Table of electron affinity, ionisation energy and band gap for sheets that contain indium

The table lists the calculated electron affinity, ionisation energy and band gap of 6 sheets that contain indium, obtained with PBE+D3(BJ) in CP2K.

\begin{tabular}{lrrrr}
\hline
crystal & form & electron affinity (eV) & ionisation energy (eV) & band gap (eV) \\
\hline
InS & parallel, S over S & 4.8 & 6.3 & 1.5 \\
LiInCl4 & single layer & 4.7 & 8.1 & 3.4 \\
GaInTeSe & 2 layers & 4.3 & 5.1 & 0.9 \\
In2TeS & single layer & 3.6 & 5.2 & 1.6 \\
In8Te2Se5S & single layer & 4.3 & 5.8 & 1.5 \\
In2S3 & turned 180°, S over S & 6.0 & 6.9 & 0.9 \\
\hline
\end{tabular}

The electron affinity ranges from 3.6 eV for In2TeS to 6.0 eV for In2S3. Ionisation energy and electron affinity tend to rise together, a higher ionisation energy mostly going with a larger electron affinity. LiInCl4 departs from this: its ionisation energy is higher than that of InS (8.1 eV against 6.3 eV), yet its electron affinity is smaller (4.7 eV against 4.8 eV).